### Calculated values of density of states near the Fermi level, distance to the site's neighbours and change in volume per atom across platinum-doped crystals

For 8 platinum-doped crystals, we calculated the density of states near the Fermi level, distance to the site's neighbours and change in volume per atom with PBEsol, using VASP 6.6.1, and the results are collected in the table below.

\begin{tabular}{lrrrrr}
\hline
crystal & crystal structure & defect & DOS within 0.4 eV of the Fermi level (states/eV per atom) & mean distance to neighbours (Å) & change in volume (\%) \\
\hline
SrCuH3 & cubic perovskite & Pt-doped, cell of 40 atoms & 0.1 & 1.8901 & 2.25 \\
YNiC2 & Amm2 & Pt-doped, cell of 32 atoms & 0.3 & 2.0563 & 1.84 \\
Ni7Si4 & P-6m2 & Pt-doped, cell of 33 atoms & 0.5 & 2.3165 & 1.95 \\
Mn2Co21B6 & Fm-3m & Pt-doped, cell of 29 atoms & 1.2 & 2.5114 & 1.96 \\
LiIr & WC type & Pt-doped, cell of 36 atoms & 0.6 & 2.6568 & 0.09 \\
CuBiTeO & P4/nmm & Pt-doped, cell of 32 atoms & 0.2 & 2.7307 & 0.57 \\
Ag3Au & Cu3Au type & Pt-doped, cell of 32 atoms & 0.3 & 2.8474 & -0.54 \\
In3Au2Pd & Cmmm & Pt-doped, cell of 36 atoms & 0.4 & 2.8492 & 0.08 \\
\hline
\end{tabular}

Crystals with a larger change in volume per atom tend to have a smaller distance to the site's neighbours. Compare Pt-doped Mn2Co21B6 with Pt-doped YNiC2. The change in volume per atom is larger for Pt-doped Mn2Co21B6 (1.96 % against 1.84 %), but the distance to the site's neighbours of Pt-doped Mn2Co21B6 is larger (2.5114 Å against 2.0563 Å). The largest change in volume per atom in the table belongs to Pt-doped SrCuH3 (2.25 %), and the smallest belongs to Pt-doped Ag3Au (-0.54 %).